This table gives the degree of spin polarisation near the Fermi level and mean nearest-neighbour distance of 18 crystals that contain oxygen, as obtained from PBEsol calculations carried out in VASP.

| crystal | degree of spin polarisation (%) | mean nearest-neighbour distance (Å) |
|---|---|---|
| Y3MnO6 (P-62m) | 100.0 | 2.042 |
| Li2FeO2 (P-3m1) | 100.0 | 1.938 |
| V2AlGaO6 (R3) | 99.9 | 1.905 |
| BaSrHfVO6 (F-43m) | 95.7 | 2.122 |
| BaSrCr2O6 (Fm-3m) | 90.9 | 2.079 |
| CdCoO2 (P-4m2) | 90.5 | 2.001 |
| SrZrVPbO6 (F-43m) | 89.6 | 2.109 |
| Ca2VGeO6 (P4/mmm) | 82.7 | 2.021 |
| Fe3NiO4 (Pmmm) | 80.6 | 2.107 |
| Y2TiCoO6 (Fm-3m) | 78.0 | 2.031 |
| MgCdCo2O4 (R3m) | 77.3 | 1.961 |
| AlFeBi2O6 (P4/mmm) | 58.9 | 2.037 |
| Sr2VCoO6 (P4/mmm) | 57.9 | 2.026 |
| Ca2NbFeO6 (P4/mmm) | 56.1 | 2.041 |
| Li2TiMoO4 (P-6m2) | 33.4 | 2.048 |
| LuScMn2O6 (P-3m1) | 22.8 | 1.955 |
| Ba2ZrMoO6 (Fm-3m) | 22.2 | 2.192 |
| V2InCuO6 (P4/mmm) | 1.6 | 2.012 |

The mean nearest-neighbour distance hardly distinguishes CdCoO2 (2.001 Å) from V2InCuO6 (2.012 Å), but the degree of spin polarisation near the Fermi level does: 90.5 % against 1.6 %. No clear trend links the degree of spin polarisation near the Fermi level to the mean nearest-neighbour distance in this table.